The values of density and volume per atom shown here for 7 crystals that contain tellurium were obtained from calculations with MACE-MPA-0+D3(BJ), run in MACE. The mean atomic mass depends only on the formula of a crystal and is therefore not part of the calculated results.

```
crystal      structure  mean atomic mass (u)  density (g/cm³)  volume per atom (Å³)
TiPbTeO2        P4/mmm                  82.9             7.63                  18.0
Cd4TeS3          P-43m                  84.2             5.08                  27.5
MgCd3TeSe2S         Pm                  84.9             4.89                  28.9
InAgTeS             Cc                  95.6             5.56                  28.5
ZrTe5             Cmcm                 121.5             6.16                  32.8
BiSb3Te4Se2         Cm                 124.3             6.77                  30.5
RbAuTe            Pmma                 136.7             6.31                  36.0
```

On the whole, volume per atom and mean atomic mass rise together in this table: where the volume per atom is larger, the mean atomic mass is mostly higher too. The tendency does not hold for MgCd3TeSe2S and InAgTeS. Although the volume per atom of MgCd3TeSe2S is larger (28.9 Å³ compared with 28.5 Å³), its mean atomic mass of 84.9 u is lower than the 95.6 u of InAgTeS. Of all the entries, RbAuTe reaches the largest volume per atom and TiPbTeO2 the smallest, with 36.0 Å³ and 18.0 Å³ respectively.